**Degree of spin polarisation near the Fermi level and maximum atomic spin moment for crystals of three elements**

The table below lists the degree of spin polarisation near the Fermi level and maximum atomic spin moment of 10 crystals of three elements, calculated with PBE in VASP 6.6.1. The mean atomic mass is not a result of the calculations but follows directly from the formula.

| crystal | structure | degree of spin polarisation (%) | max. spin moment of an atom (μB) | mean atomic mass (u) |
|---|---|---|---|---|
| TiFeSn | half-Heusler | 5.74 | 1.6 | 74 |
| NbMnP2 | P-3m1 | 13.05 | 2.1 | 52 |
| HfCrN2 | P-3m1 | 24.77 | 2.3 | 65 |
| MnHgSe2 | P3m1 | 44.97 | 4.3 | 103 |
| Ga2FeAg | Amm2 | 53.77 | 2.4 | 76 |
| LiNdHg2 | Heusler | 56.78 | 3.2 | 138 |
| FeCoNi2 | F-43m | 71.75 | 2.7 | 58 |
| TaCrN2 | P-6m2 | 72.08 | 0.8 | 65 |
| Li2ErIn | Heusler | 78.04 | 2.5 | 74 |
| Mg2CrO4 | I4/mmm | 96.17 | 1.8 | 24 |

Sorting the entries by degree of spin polarisation near the Fermi level gives no recognizable pattern in the mean atomic mass. At 96.17 %, the degree of spin polarisation near the Fermi level of Mg2CrO4 is the highest in the table, while TiFeSn has the lowest, 5.74 %.